Calculated maximum atomic spin moment, gap between filled and empty levels and distance to the site's neighbours for point defects in crystals that contain manganese

The table lists maximum atomic spin moment, gap between filled and empty levels and distance to the site's neighbours for 10 point defects in crystals that contain manganese. We compute every value with PBE, running the unnamed code.

| crystal | crystal structure | defect | max. spin moment of an atom (μB) | gap between filled and empty levels (eV) | mean distance to neighbours (Å) |
|---|---|---|---|---|---|
| V2Mn2O7 | C2/m | In-doped, cell of 33 atoms | 3.820 | 0.00 | 2.1986 |
| MnSe | rock salt | Ga-doped, cell of 28 atoms | 4.167 | 0.14 | 2.7569 |
| MnS | Cmc2_1 | As-doped, cell of 32 atoms | 3.866 | 0.21 | 2.4747 |
| TiMn2SnO6 | R3 | Bi-doped, cell of 40 atoms | 4.026 | 0.02 | 2.3394 |
| Cs2MnTe2 | C2/c | Fe-doped, cell of 30 atoms | 4.108 | 0.23 | 2.6910 |
| SrMn2O4 | I4_1/a | Ni-doped, cell of 28 atoms | 2.969 | 0.09 | 1.8462 |
| Li2MgMn3O8 | R-3m | Fe-doped, cell of 28 atoms | 2.461 | 0.00 | 1.9110 |
| MnAlO3 | P-1 | Zn-doped, cell of 30 atoms | 3.122 | 0.19 | 2.0840 |
| MnBr2 | – | 8.33% Li, sheet | 4.386 | 0.00 | 2.7514 |
| MnO2 | P4_2nm | H-doped, cell of 36 atoms | 2.601 | 0.00 | 1.9257 |

The maximum atomic spin moment runs from 2.461 μB for Fe-doped Li2MgMn3O8 up to 4.386 μB for MnBr2 with 8.33% Li. When the maximum atomic spin moment goes up, the distance to the site's neighbours mostly goes up with it. Not every pair follows it. Bi-doped TiMn2SnO6 has a maximum atomic spin moment of 4.026 μB and As-doped MnS one of 3.866 μB, but the distance to the site's neighbours of Bi-doped TiMn2SnO6 is 2.3394 Å, which is smaller than the 2.4747 Å of As-doped MnS. Group the 6 crystals that contain oxygen together, and their mean maximum atomic spin moment comes to 3.167 μB. The rest come to 4.132 μB.